# Table of density of states near the Fermi level and maximum atomic spin moment for sheets that contain selenium

Listed below are 7 sheets that contain selenium with their density of states near the Fermi level and maximum atomic spin moment, as obtained from PBE calculations in GPAW 26.7.0. These calculations were performed on structures that had already been relaxed at the PBEsol level.

| crystal | DOS within 0.2 eV of the Fermi level (states/eV per atom) | max. spin moment of an atom (μB) |
|---|---|---|
| FeRuSeC | 0.844 | 1.13 |
| V2SeS3 | 0.708 | 0.26 |
| VMn2SbSe5 | 0.512 | 4.05 |
| HfVTe2Se2 | 0.478 | 1.37 |
| VPtSe2S2 | 0.370 | 1.16 |
| TaCrSe4 | 0.364 | 2.39 |
| VTeSe | 0.301 | 0.87 |

Among the listed crystals, the maximum atomic spin moment of VMn2SbSe5 is largest and that of V2SeS3 is smallest, with 4.05 μB and 0.26 μB respectively. Within this set of crystals, the density of states near the Fermi level cannot be inferred from the maximum atomic spin moment, since no clear connection between the two is present.